Computed density, Debye temperature and Young's modulus across crystals that contain tungsten

The table below lists the density, Debye temperature and Young's modulus of 10 crystals that contain tungsten, calculated with CHGNet 0.3.0 in the chgnet package. Mean atomic mass in the table comes from the chemical formula, not from the calculations.

| crystal | structure | density (g/cm³) | mean atomic mass (u) | elastic Debye temperature (K) | Young's modulus (GPa) |
|---|---|---|---|---|---|
| WSi2 | P6_222 | 9.8 | 80.0 | 197.0 | 54 |
| TiW2 | Fmmm | 14.2 | 138.5 | 234.9 | 125 |
| ZnCdW2O8 | P2 | 7.5 | 56.1 | 270.4 | 72 |
| WSn3Pb3O12 | R3 | 8.2 | 71.2 | 299.9 | 104 |
| RuWO5 | Amm2 | 6.4 | 52.1 | 395.9 | 138 |
| HfWO5 | Pmma | 8.0 | 63.2 | 446.8 | 212 |
| WO3 | P4/nmm | 6.7 | 58.0 | 473.5 | 207 |
| WSiO4 | P-42_1m | 7.6 | 46.0 | 499.3 | 211 |
| ZrWSi2O8 | Pm | 6.2 | 38.3 | 539.0 | 202 |
| WMo3O12 | Im-3m | 4.8 | 41.5 | 618.9 | 253 |

By and large, Debye temperature increases along with Young's modulus across these crystals. Against the tendency, HfWO5 shows a higher Young's modulus than ZrWSi2O8 (212 GPa vs. 202 GPa), while its Debye temperature is lower (446.8 K vs. 539.0 K). At the top of the Young's modulus range sits WMo3O12 with 253 GPa. At the bottom is WSi2 with 54 GPa.